Density of states near the Fermi level and net spin moment per atom for a set of films with (11-20) faces

The density of states near the Fermi level and net spin moment per atom of 11 films with (11-20) faces are listed below. They were computed with VASP, using PBEsol.

| crystal | crystal structure | film | DOS within 0.2 eV of the Fermi level (states/eV per atom) | net moment per atom (μB) |
|---|---|---|---|---|
| TaVN2(11-20) | P-6m2 | 7.1 Å | 0.41 | 0.2 |
| MnSb(11-20) | NiAs type | 6.0 Å | 0.70 | 1.7 |
| CoCu3(11-20) | R-3m | 7.5 Å | 0.74 | 0.4 |
| CoCu2Ru(11-20) | P3m1 | 6.4 Å | 0.97 | 0.5 |
| FeCo(11-20) | WC type | 7.3 Å | 1.02 | 2.2 |
| TaCo2Cu(11-20) | P3m1 | 4.0 Å | 1.02 | 0.8 |
| Co3Si2(11-20) | P-6m2 | 5.6 Å | 1.06 | 0.3 |
| CoCuPt(11-20) | P3m1 | 5.3 Å | 1.08 | 0.7 |
| CoPd(11-20) | R-3m | 7.9 Å | 1.21 | 1.1 |
| NiPt(11-20) | R-3m | 6.7 Å | 1.60 | 0.5 |
| Ni4PdPt2(11-20) | R3m | 4.0 Å | 1.78 | 0.7 |

The net spin moment per atom does not follow the density of states near the Fermi level in any clear way in this table. The net spin moment per atom ranges from 0.2 μB for TaVN2(11-20) to 2.2 μB for FeCo(11-20).